The table holds 8 sheets that contain sulfur. It lists their mean nearest-neighbour distance, in-plane Young's modulus and ionisation energy. The unnamed code was used to compute these with r2SCAN.

| crystal | mean nearest-neighbour distance (Å) | in-plane Young's modulus (N/m) | ionisation energy (eV) |
|---|---|---|---|
| VS2 | 2.3603 | 99.87 | 6.3 |
| MoS2 | 2.4059 | 131.69 | 6.1 |
| WS2 | 2.4096 | 148.05 | 5.9 |
| Ti3SnS8 | 2.4517 | 71.34 | 6.5 |
| SnS2 | 2.5746 | 74.42 | 7.1 |
| In2SeS | 2.5894 | 56.01 | 6.4 |
| ZrSeS | 2.6117 | 73.29 | 6.2 |
| Bi2S3 | 2.6235 | 34.06 | 6.1 |

Bi2S3 has the largest mean nearest-neighbour distance in the table, at 2.6235 Å. VS2 has the smallest, at 2.3603 Å. The mean nearest-neighbour distance mostly falls as the in-plane Young's modulus grows. A few crystals may break this pattern. WS2 and VS2 go against this tendency. WS2 has the higher in-plane Young's modulus, 148.05 N/m against 99.87 N/m. Yet its mean nearest-neighbour distance is larger, 2.4096 Å against 2.3603 Å.